On the minimum direct gaps of crystals of space group Pmn2_1

The following table holds calculated minimum direct gaps for 10 crystals of space group Pmn2_1. The calculations used PBE and were run in SIESTA. Relaxation of the crystal structures had been done with PBEsol before the present calculations. The mean atomic mass requires no calculation of the crystal. It follows from the formula alone.

| crystal | minimum direct gap (eV) | mean atomic mass (u) |
|---|---|---|
| CaSO4 | 6.42 | 22.7 |
| CdSO4 | 3.61 | 34.7 |
| ZnCu2SiS4 | 1.69 | 43.6 |
| HgSO4 | 2.23 | 49.4 |
| PbSO4 | 4.22 | 50.5 |
| TaNbO5 | 2.77 | 50.6 |
| Sr2Ca2SiGe | 0.43 | 59.4 |
| GaInS2 | 1.85 | 62.2 |
| HfWO5 | 0.84 | 63.2 |
| FeTeSe | 0.58 | 87.5 |

A larger minimum direct gap is, for the most part, accompanied by a lower mean atomic mass. Compare TaNbO5 and ZnCu2SiS4: the first has the larger minimum direct gap, 2.77 eV against 1.69 eV, but its mean atomic mass is higher, 50.6 u against 43.6 u.